The table lists the maximum atomic spin moments of 16 crystals that contain chromium, calculated with AM05 in VASP. Structure relaxation was done separately, with PBEsol, before these runs. Mean atomic masses need no calculation of the kind above. They are read off the chemical formula.

```
crystal            mean atomic mass (u)  max. spin moment of an atom (μB)
Cr2FeO4 (spinel)                   32.0                               3.3
CrFeTe2 (P-3m1)                    90.8                               3.0
Cr3PO7 (R3m)                       27.2                               2.9
K3CrF6 (Fm-3m)                     28.3                               2.8
Cr2Te3 (R-3)                       97.4                               2.8
LiCrS2 (C2/m)                      30.8                               2.7
CuCrO2 (C2/m)                      36.9                               2.7
Cr2Se3 (R-3)                       68.2                               2.6
CrPtO2 (C2/m)                      69.8                               2.6
CrPdO2 (C2/m)                      47.6                               2.5
Cr2S3 (R-3)                        40.0                               2.5
NbCrN2 (P4/mmm)                    43.2                               2.3
Ti3CrMoN5 (I4mm)                   36.2                               2.2
NbCrN2 (Fd-3m)                     43.2                               2.2
Ti2CrN3 (P-3m1)                    31.6                               2.0
CrMo2N (P6_3/mmc)                  64.5                               1.1
```

Of all entries, Cr2FeO4 has the largest maximum atomic spin moment (3.3 μB) and CrMo2N the smallest maximum atomic spin moment (1.1 μB). No clear trend links the maximum atomic spin moment to the mean atomic mass across these crystals. In the series Cr2S3 2.5 μB, Cr2Se3 2.6 μB, Cr2Te3 2.8 μB, one element moves down its group and the maximum atomic spin moment rises at each step.